Crystals that contain molybdenum: formation energy and Fermi velocity

We take 15 crystals that contain molybdenum and compare their formation energy and Fermi velocity, calculated with RPBE using SIESTA.

| crystal | structure | formation energy (eV/atom) | mean Fermi velocity (×10⁵ m/s) |
|---|---|---|---|
| NbWMo2 | Imm2 | -0.0828 | 7.268 |
| TaWMo2 | P2/m | -0.0852 | 7.242 |
| WMo | R-3m | 0.3997 | 6.502 |
| MoP | WC type | -0.6351 | 5.884 |
| TaNbMo | I4mm | -0.1242 | 4.878 |
| ZrW2Mo | P2/m | 0.0882 | 4.761 |
| NbMoN2 | Pmm2 | -0.7753 | 4.268 |
| Al2Mo | CdI2 type | -0.1422 | 4.205 |
| NbVMo | I4mm | -0.0663 | 4.151 |
| TiNbMo2 | Imm2 | -0.1219 | 4.105 |
| MoSiC2 | P-4m2 | 0.3851 | 3.757 |
| HfMoN2 | P-3m1 | -0.8668 | 3.718 |
| CrMoN2 | Pmm2 | -0.3910 | 3.174 |
| TiNbMo | I4mm | -0.0632 | 3.023 |
| Al3Mo | I4/mmm | -0.2591 | 3.019 |

The highest formation energy belongs to WMo, at 0.3997 eV/atom, and the lowest formation energy to HfMoN2, at -0.8668 eV/atom. There is no clear pattern between Fermi velocity and formation energy across these crystals. For the 3 crystals that contain nitrogen, the mean formation energy comes to -0.6777 eV/atom. The others average -0.0589 eV/atom.